Point defects in crystals that contain aluminium compared by maximum shift of a host atom, maximum atomic spin moment and outward shift of the neighbours

For 9 point defects in crystals that contain aluminium, the maximum shift of a host atom, maximum atomic spin moment and outward shift of the neighbours were computed at the PBE level with Quantum ESPRESSO 7.5. The table gives the results.

```
crystal     crystal structure                                                                         defect  max. shift of a host atom (Å)  max. spin moment of an atom (μB)  mean outward shift of neighbours (Å)
Al2O3                    R-3c                                                   Al vacancy, cell of 39 atoms                            0.2                             0.381                                  0.16
AlGaO3                    R3c                                                   Ga vacancy, cell of 39 atoms                            0.2                             0.423                                  0.16
AlP               zinc blende                                             Al-on-P antisite, cell of 54 atoms                            0.2                             0.265                                  0.15
Zn2Al3GaO8               R-3m                                            Zn-on-Al antisite, cell of 28 atoms                            0.1                             0.144                                  0.10
Al2AsP                    R3m  Al-on-As antisite, +1.2% biaxial strain in the (0001) plane, cell of 28 atoms                            0.1                             0.208                                  0.10
CaAlF5                   C2/c                                                   Al vacancy, cell of 27 atoms                            0.5                             0.591                                  0.08
ScAlN2                   P3m1                                                   Sc vacancy, cell of 35 atoms                            0.2                             0.496                                  0.04
V6AlSb                   Pm-3                                                   Al vacancy, cell of 31 atoms                            0.0                             0.135                                 -0.02
AlF3                ReO3 type                                                    F vacancy, cell of 31 atoms                            0.0                             0.040                                 -0.02
```

No crystal in the table exceeds the maximum atomic spin moment of the Al vacancy in CaAlF5, and none falls below that of the F vacancy in AlF3. In most pairs of crystals, the one with the larger maximum shift of a host atom also has the larger maximum atomic spin moment.